Films that contain sodium: ionisation energy and band gap

So what's in the table: 13 films that contain sodium, with ionisation energy and band gap for each, worked out using PBE in GPAW 26.7.0.

```
crystal,crystal structure,film,ionisation energy (eV),band gap (eV)
Cs3RbNa2Au6Se6(010),–,"11 Å, Na at the surface",4.26,1.4
NaHClF(11-20),R3m,8.1 Å,7.23,4.9
NaSrP(10-10),P-62m,6.7 Å,2.82,0.4
NaGaSe2(101),I4/mcm,7.4 Å,5.43,1.9
CsNaF2(11-20),R-3m,5.7 Å,5.08,4.0
Na2TaNbO6(11-20),R-3,5.5 Å,5.95,3.5
NaLiAl2S4(11-20),P3m1,7.7 Å,5.83,2.4
Na2S(110),antifluorite,11.6 Å,4.52,2.2
NaGeN(11-20),P6_3mc,6.2 Å,3.23,0.9
Na2ZnSnSb2(100),–,"9 Å, Sn at the surface",3.68,0.3
NaCuCl2(11-20),P3m1,6.1 Å,4.51,2.0
Na4MgTe2Cl2(100),I4/mmm,8.8 Å,4.31,1.2
K3Na2Cl5(110),–,"11 Å, Na at the surface",6.32,3.9
```

NaHClF(11-20) has the highest ionisation energy here, 7.23 eV. At the other end is NaSrP(10-10), with 2.82 eV. There's a general trend here: the larger the band gap, the higher the ionisation energy, more or less. It doesn't hold for CsNaF2(11-20) compared with Na2TaNbO6(11-20). Its band gap is larger (4.0 eV against 3.5 eV), yet its ionisation energy, at 5.08 eV, is lower than that of Na2TaNbO6(11-20), at 5.95 eV. Na2S(110) and NaGaSe2(101) don't follow it either: Na2S(110) has the larger band gap, 2.2 eV to 1.9 eV for NaGaSe2(101), but an ionisation energy of 4.52 eV, which is lower than the 5.43 eV of NaGaSe2(101).